**Calculated Debye temperature and bulk modulus of crystals of space group R32 that contain oxygen**

Here we look at 13 crystals of space group R32 that contain oxygen. Their Debye temperature and bulk modulus, given in the table, come from calculations with MACE-MPA-0+D3(BJ) carried out in MACE.

| crystal | elastic Debye temperature (K) | bulk modulus (GPa) |
|---|---|---|
| LuYO3 | 423 | 149.21 |
| YInO3 | 423 | 149.51 |
| MgHfO3 | 482 | 157.44 |
| YGaO3 | 484 | 166.24 |
| ScInO3 | 510 | 166.32 |
| LuScO3 | 485 | 167.53 |
| MgGeO3 | 693 | 172.94 |
| YAlO3 | 601 | 181.04 |
| ScGaO3 | 600 | 185.33 |
| ScGa3O6 | 575 | 193.09 |
| AlInO3 | 588 | 194.36 |
| ScAlO3 | 779 | 197.83 |
| MgSiO3 | 918 | 215.01 |

The bulk modulus ranges from 149.21 GPa for LuYO3 up to 215.01 GPa for MgSiO3. The bulk modulus and the Debye temperature tend to rise together: where the bulk modulus is higher, the Debye temperature is usually higher too.

A case that runs against it is ScGa3O6, whose bulk modulus of 193.09 GPa exceeds the 172.94 GPa of MgGeO3, while its Debye temperature of 575 K is lower than the value for MgGeO3, 693 K. Consider YAlO3 181.04 GPa, YGaO3 166.24 GPa, YInO3 149.51 GPa. Here one element moves down its group while the rest stays the same, and the bulk modulus drops with every step. Taking the 4 crystals that contain yttrium as one group, we find a mean bulk modulus of 161.50 GPa, and for all other crystals 183.32 GPa.